Band gap, volume per atom and formation energy of crystals of space group Amm2 that contain nitrogen

I calculated the band gap, volume per atom and formation energy of 13 crystals of space group Amm2 that contain nitrogen with rVV10, using the unnamed code, and collected the results in the following table.

| crystal | band gap (eV) | volume per atom (Å³) | formation energy (eV/atom) |
|---|---|---|---|
| ScB2N3 | 0.2 | 10.37 | −0.882 |
| ScGaBN3 | 0.9 | 11.69 | −0.575 |
| Al2BN3 | 2.4 | 11.72 | −1.059 |
| InB3N4 | 0.0 | 11.76 | −0.108 |
| InB2N3 | 0.0 | 11.80 | −0.320 |
| B2PN | 1.1 | 12.84 | −0.263 |
| GaInBN3 | 0.4 | 13.12 | −0.003 |
| B3SbN4 | 0.0 | 13.59 | −0.102 |
| BSbN2 | 0.0 | 13.93 | 0.286 |
| B2AsN | 0.5 | 13.97 | 0.122 |
| AlBPN | 0.0 | 15.79 | −0.201 |
| GaBPN | 0.0 | 16.34 | 0.192 |
| B2SbN | 0.0 | 17.56 | 0.568 |

The volume per atom ranged from 10.37 Å³ for ScB2N3 to 17.56 Å³ for B2SbN. When the crystals were compared, those with a larger volume per atom mostly also had a higher formation energy.

AlBPN and GaInBN3 went against this. With 15.79 Å³, AlBPN had a larger volume per atom than GaInBN3, which had 13.12 Å³. Even so, the formation energy of AlBPN, −0.201 eV/atom, was lower than that of GaInBN3, −0.003 eV/atom. A second departure from the tendency appeared for B2PN against InB3N4. The larger volume per atom belonged to B2PN (12.84 Å³, compared with 11.76 Å³ for InB3N4), but the formation energy we calculated for B2PN (−0.263 eV/atom) is lower than that for InB3N4 (−0.108 eV/atom).